## Table of density and mean nearest-neighbour distance for crystals that contain tungsten

The density and mean nearest-neighbour distance of 8 crystals that contain tungsten were calculated with MACE-MPA-0, using MACE 0.3.16, and are collected in the table.

| crystal | structure | density (g/cm³) | mean nearest-neighbour distance (Å) |
|---|---|---|---|
| RuWO5 | I4mm | 4.90 | 1.8806 |
| WMoO6 | I4/mmm | 5.44 | 1.9233 |
| W3TeO12 | Pmmm | 6.32 | 1.9244 |
| CaWPb2O6 | I4/m | 8.32 | 2.1274 |
| WMoAs2P2 | Cm | 8.57 | 2.3600 |
| AlCoW | P3_112 | 11.16 | 2.5868 |
| WMo3N2 | Imm2 | 11.29 | 2.1092 |
| NbW2Mo | Pm | 14.06 | 2.7601 |

Where the density is higher, the mean nearest-neighbour distance is mostly larger too. Compare WMo3N2 with WMoAs2P2: the density is 11.29 g/cm³ and 8.57 g/cm³ respectively, so WMo3N2 has the higher density, yet its mean nearest-neighbour distance is smaller (2.1092 Å against 2.3600 Å). Of all the entries, NbW2Mo has the largest mean nearest-neighbour distance, at 2.7601 Å. The smallest is that of RuWO5, at 1.8806 Å.